## Films that contain gold: calculated density of states near the Fermi level and surface energy

Calculations with PBEsol in FLEUR give the density of states near the Fermi level and surface energy listed below for 9 films that contain gold.

| crystal | crystal structure | film | DOS within 0.2 eV of the Fermi level (states/eV per atom) | surface energy (J/m²) |
|---|---|---|---|---|
| Hf2Au(001) | I4/mmm | 5.8 Å | 1.97 | 2.879 |
| Mn2CoAu(110) | P4/mmm | 6.3 Å | 0.75 | 1.883 |
| Nb3Au2(001) | I4/mmm | 22.7 Å | 0.78 | 1.757 |
| AuPt3(001) | C2/c | 9.1 Å | 1.27 | 1.587 |
| AlAu2(001) | I4/mmm | 13.1 Å | 0.27 | 1.473 |
| CuAu3(110) | P4/mmm | 8.1 Å | 0.32 | 1.334 |
| Ni2AuSn(001) | Cmcm | 8.6 Å | 0.70 | 1.274 |
| Au3Bi(100) | Pmmn | 9.1 Å | 0.37 | 0.868 |
| InAu3(100) | Pmmn | 9.4 Å | 0.42 | 0.861 |

The highest surface energy in the table belongs to Hf2Au(001), at 2.879 J/m², and the lowest to InAu3(100), at 0.861 J/m². As a general tendency, the density of states near the Fermi level is higher where the surface energy is higher. The tendency does not hold for every pair. For AlAu2(001), the surface energy is higher than for InAu3(100) (1.473 J/m² and 0.861 J/m²), but the density of states near the Fermi level is lower (0.27 states/eV per atom and 0.42 states/eV per atom).